# A table of bulk modulus and elastic constant C33 for crystals that contain gallium

Calculations with PBEsol in VASP 6.6.1 supply the bulk modulus and elastic constant C33 of 12 crystals that contain gallium, which the following table sets side by side.

| crystal | structure | bulk modulus (GPa) | C33 (GPa) |
|---|---|---|---|
| Sc2AlGaSe6 | R3 | 52.49 | 81.82 |
| AlGa3Sb4 | P-4m2 | 52.70 | 80.70 |
| GaInAs2 | P3m1 | 60.21 | 128.75 |
| Al3Ga2SbAs4 | R3m | 65.76 | 133.19 |
| Al3GaSbAs3 | R3m | 65.98 | 130.57 |
| Ga3As2P | I-4m2 | 73.99 | 116.71 |
| GaCuS2 | R-3m | 77.26 | 294.38 |
| Ga2CdO4 | I-4 | 80.89 | 78.54 |
| AlGa2P3 | I-4m2 | 85.58 | 132.18 |
| GaBSbP | P3m1 | 91.47 | 235.03 |
| NbGaC2 | P6_3mc | 158.44 | 273.43 |
| AlGa3In2N6 | P31m | 170.96 | 326.74 |

- The highest bulk modulus belongs to AlGa3In2N6 (170.96 GPa) and the lowest to Sc2AlGaSe6 (52.49 GPa).
- Where the bulk modulus is higher, the elastic constant C33 tends to be higher too.
- With a bulk modulus of 80.89 GPa, Ga2CdO4 outranks GaInAs2 at 60.21 GPa. Its elastic constant C33, however, comes out lower: 78.54 GPa for Ga2CdO4 against 128.75 GPa for GaInAs2.
- Compare Ga3As2P with Al3Ga2SbAs4 and the rule fails again. The bulk modulus is higher for Ga3As2P, 73.99 GPa rather than 65.76 GPa. The elastic constant C33, however, is lower for Ga3As2P: 116.71 GPa, where Al3Ga2SbAs4 has 133.19 GPa.